### Computed band gaps for a set of crystals of space group R-3

Calculated values of the band gaps are presented for 11 crystals of space group R-3. The calculations were carried out with GPAW at the LDA level. The calculations employ structures relaxed in advance with r2SCAN+D3(BJ). Unlike the other columns, the mean atomic mass is determined by the formula and not by calculation.

```
crystal,mean atomic mass (u),band gap (eV)
Ni2PtSe6,87.4,0.00
PI3,102.9,1.93
CrSiTe3,92.6,0.46
VSn2Se6,84.7,0.00
AsI3,113.9,2.06
SbI3,125.6,1.98
TiCl3,38.6,0.00
Se,79.0,1.05
AgBiP2Se6,85.3,1.16
CdPSe3,76.1,0.95
BiI3,147.4,2.28
```

Along the series PI3 1.93 eV, AsI3 2.06 eV, SbI3 1.98 eV, BiI3 2.28 eV, in which a single element is replaced by the one below it in its group, the band gap does not change monotonically. On the whole, the data show a positive tendency, with a higher mean atomic mass mostly found alongside a larger band gap. Se and Ni2PtSe6 run counter to this tendency. The band gap of Se (1.05 eV) exceeds that of Ni2PtSe6 (0.00 eV), whereas the mean atomic mass of Se (79.0 u) is lower than that of Ni2PtSe6 (87.4 u). The 4 crystals that contain iodine have a mean band gap of 2.06 eV, compared with 0.52 eV for the remainder. As is typical of LDA, the calculated band gaps are expected to lie below experimental values.